Calculated values (PBE, GPAW 26.7.0) of the effective electron mass, band gap and formation energy for 6 crystals of space group Ima2 follow. No calculation lies behind the mean atomic mass. The formula fixes it.

| crystal | electron mass (mₑ) | band gap (eV) | mean atomic mass (u) | formation energy (eV/atom) |
|---|---|---|---|---|
| K2MnPI | 1.179 | 0.327 | 58.2 | -0.57 |
| Na3LiBrCl3 | 0.472 | 4.325 | 32.8 | -1.75 |
| B2PN | 0.377 | 0.320 | 16.7 | -0.26 |
| Zn2GeSnO6 | 0.310 | 1.767 | 41.8 | -1.42 |
| CsNaGeAs2 | 0.193 | 0.766 | 75.7 | -0.33 |
| RbNaGeAs2 | 0.167 | 0.734 | 66.2 | -0.32 |

Of all entries, Na3LiBrCl3 has the largest band gap, at 4.325 eV, and B2PN the smallest, at 0.320 eV. On the whole, as formation energy rises, band gap falls, with some departures. CsNaGeAs2 goes against this: its formation energy is higher than that of K2MnPI (-0.33 eV/atom against -0.57 eV/atom), yet its band gap is larger (0.766 eV against 0.327 eV).

With PBE, calculated band gaps tend to fall below measured values.